### Lattice parameter a and effective hole mass in crystals of space group P3m1 that contain tellurium

The table below lists 11 crystals of space group P3m1 that contain tellurium. For each crystal it gives the lattice parameter a and effective hole mass. All values were calculated with LDA in CP2K 2026.2.

| crystal | a (Å) | hole mass (mₑ) |
|---|---|---|
| MgPbTeSe | 4.247 | 0.4 |
| LaYTe3 | 4.901 | 0.2 |
| Al4TeSe2S | 3.745 | 0.3 |
| MgZnTe2 | 4.377 | 0.3 |
| Mg4TeSe3 | 4.286 | 0.5 |
| Ga8Te2Se3S3 | 3.747 | 0.3 |
| MgZn3Te2Se2 | 4.146 | 0.2 |
| AlInTeSe | 3.992 | 0.3 |
| Zn2GeTe3 | 4.250 | 0.4 |
| ScSbTe3 | 4.268 | 0.7 |
| Al4TeSeS2 | 3.699 | 0.3 |

Which crystal has the largest lattice parameter a? The answer is LaYTe3, with 4.901 Å. The smallest lattice parameter a is found for Al4TeSeS2, with 3.699 Å. We looked for a connection between the effective hole mass and the lattice parameter a. In this table, none is clearly visible. Take the 3 crystals that contain sulfur. Their lattice parameter a averages 3.730 Å. The other crystals average 4.308 Å.